Computed band gap, electron affinity and ionisation energy, films with (11-20) faces

The table below lists the band gap, electron affinity and ionisation energy of 9 films with (11-20) faces, which we calculate with r2SCAN in the unnamed plane-wave code.

| crystal | crystal structure | film | band gap (eV) | electron affinity (eV) | ionisation energy (eV) |
|---|---|---|---|---|---|
| InAgO2(11-20) | R-3m | 9.8 Å | 0.826 | 4.4 | 5.21 |
| SrCdSnH2(11-20) | P3m1 | 11.9 Å | 0.529 | 3.8 | 4.29 |
| MgHgTe2(11-20) | R3m | 4.6 Å | 2.290 | 3.4 | 5.69 |
| Si3Sn(11-20) | R3m | 6.1 Å, H-capped | 1.672 | 3.3 | 4.95 |
| SrTa2O6(11-20) | P-31m | 10.6 Å | 4.689 | 3.3 | 7.96 |
| SiGe(11-20) | wurtzite | 11.9 Å, H-capped | 1.437 | 3.2 | 4.60 |
| ScZnGaO4(11-20) | R3m | 8.2 Å | 3.075 | 3.0 | 6.07 |
| ZnS(11-20) | wurtzite | 3.8 Å | 3.646 | 2.9 | 6.55 |
| BaSrO2(11-20) | – | 8 Å, Ba at the surface | 2.164 | 0.9 | 3.02 |

As a rule, where the ionisation energy is higher, the band gap is larger too. The tendency does not hold for InAgO2(11-20) and BaSrO2(11-20). With 5.21 eV against 3.02 eV, InAgO2(11-20) has the higher ionisation energy, yet its band gap (0.826 eV) is smaller than that of BaSrO2(11-20) (2.164 eV).